We calculated surface energy and mean nearest-neighbour distance for 6 films that contain sodium. All values come from SevenNet-l3i5+D3(BJ) calculations carried out in SevenNet.

```
crystal         crystal structure    film  surface energy (J/m²)  mean nearest-neighbour distance (Å)
CsNa2BO3(100)                Pmmn  11.7 Å                   0.83                               1.8611
Na2MgPb(10-10)           P6_3/mmc   4.5 Å                   0.54                               2.9814
Na3Ag2Cl5(100)               C2/m  17.2 Å                   0.59                               2.6638
NaZnP(100)                 P4/nmm   8.0 Å                   0.72                               2.5648
NaF(110)                rock salt  13.1 Å                   0.89                               2.2786
Na3Bi(110)                  Fm-3m  13.4 Å                   0.44                               3.1689
```

There is a general tendency for a larger mean nearest-neighbour distance to go with a lower surface energy. The comparison of NaF(110) with CsNa2BO3(100) runs against the tendency: the mean nearest-neighbour distance of NaF(110) is larger (2.2786 Å against 1.8611 Å), whereas its surface energy is higher (0.89 J/m² against 0.83 J/m²). The largest mean nearest-neighbour distance in the table belongs to Na3Bi(110) (3.1689 Å), the smallest to CsNa2BO3(100) (1.8611 Å).